Results: lattice parameter a and density for crystals of space group P6_3/mmc that contain silicon

I ran LDA calculations in GPAW for 8 crystals of space group P6_3/mmc that contain silicon and collected their lattice parameter a and density in the table below. I did not calculate the mean atomic mass. It is fixed by the formula of each crystal.

| crystal | a (Å) | mean atomic mass (u) | density (g/cm³) |
|---|---|---|---|
| SiC | 3.08 | 20.05 | 2.36 |
| CuSiB | 3.37 | 34.15 | 4.99 |
| AgSiB | 3.41 | 48.92 | 6.06 |
| AuSiB | 3.43 | 78.62 | 9.67 |
| TaBeSi | 3.63 | 72.68 | 9.78 |
| HfBeSi | 3.66 | 71.86 | 8.82 |
| ZrBeSi | 3.69 | 42.77 | 5.10 |
| Si | 3.81 | 28.09 | 2.36 |

There is no clear tendency linking mean atomic mass and lattice parameter a among these entries. Si has the largest lattice parameter a in the table, 3.81 Å, and SiC has the smallest lattice parameter a, 3.08 Å.